Below are the calculated density of states near the Fermi level and maximum atomic spin moment of 14 films with (110) faces. All values come from LDA calculations in FLEUR MaX-R8.1. Structural relaxation was done separately, with PBEsol, before these calculations.

| crystal | crystal structure | film | DOS within 0.2 eV of the Fermi level (states/eV per atom) | max. spin moment of an atom (μB) |
|---|---|---|---|---|
| HoSb(110) | rock salt | 4.3 Å | 9.09 | 3.58 |
| TiMnCo2(110) | – | 8 Å, Mn at the surface | 0.76 | 3.34 |
| MnFe2Ni2(110) | – | 8 Å, Mn at the surface | 1.42 | 3.02 |
| FePt(110) | – | 8 Å, Fe at the surface | 1.21 | 2.97 |
| FeRh2(110) | – | 8 Å, Fe at the surface | 1.46 | 2.91 |
| FeCoPt2(110) | – | 8 Å, Co at the surface | 1.24 | 2.84 |
| MnAl2Fe(110) | P4/mmm | 8.1 Å | 1.00 | 2.64 |
| Fe5Ru2(110) | – | 14 Å, Ru at the surface | 1.17 | 2.18 |
| CoNi(110) | P4/mmm | 5.1 Å | 1.62 | 1.84 |
| Co(110) | – | 9 Å, Co at the surface | 1.18 | 1.80 |
| AlFe(110) | CsCl type | 8.0 Å | 1.10 | 1.76 |
| MnFe(110) | CsCl type | 5.9 Å | 1.74 | 1.69 |
| Al2CoCu(110) | P4/mmm | 10.1 Å | 0.60 | 0.00 |
| RaMo2(110) | – | 11 Å, Mo at the surface | 7.25 | 0.00 |

In this table, the density of states near the Fermi level and the maximum atomic spin moment show no clear relation.